Results for crystals of space group C222_1: mean nearest-neighbour distances

For 8 crystals of space group C222_1, the mean nearest-neighbour distances were calculated with SevenNet-0 in SevenNet 0.13.0. The results follow. Unlike the other columns, the mean atomic mass requires no calculation, only the formula.

```json
[
  {"crystal": "Y3TaO7", "mean atomic mass (u)": 50.9, "mean nearest-neighbour distance (Å)": 2.113},
  {"crystal": "SnO2", "mean atomic mass (u)": 50.2, "mean nearest-neighbour distance (Å)": 1.949},
  {"crystal": "GeO2", "mean atomic mass (u)": 34.9, "mean nearest-neighbour distance (Å)": 1.749},
  {"crystal": "MgZn2O3", "mean atomic mass (u)": 33.8, "mean nearest-neighbour distance (Å)": 1.996},
  {"crystal": "ZrSiO4", "mean atomic mass (u)": 30.6, "mean nearest-neighbour distance (Å)": 1.744},
  {"crystal": "GaPO4", "mean atomic mass (u)": 27.4, "mean nearest-neighbour distance (Å)": 1.594},
  {"crystal": "SiO2", "mean atomic mass (u)": 20.0, "mean nearest-neighbour distance (Å)": 1.620},
  {"crystal": "Li2BeSiO4", "mean atomic mass (u)": 14.4, "mean nearest-neighbour distance (Å)": 1.722}
]
```

Of all entries, Y3TaO7 has the largest mean nearest-neighbour distance, at 2.113 Å. GaPO4 has the smallest, at 1.594 Å. The mean atomic mass and the mean nearest-neighbour distance broadly increase together across the table. An exception is GaPO4. With a higher mean atomic mass than Li2BeSiO4 (27.4 u and 14.4 u), it has the smaller mean nearest-neighbour distance (1.594 Å and 1.722 Å). Down the group, the mean nearest-neighbour distance rises at every step: SiO2 1.620 Å, GeO2 1.749 Å, SnO2 1.949 Å.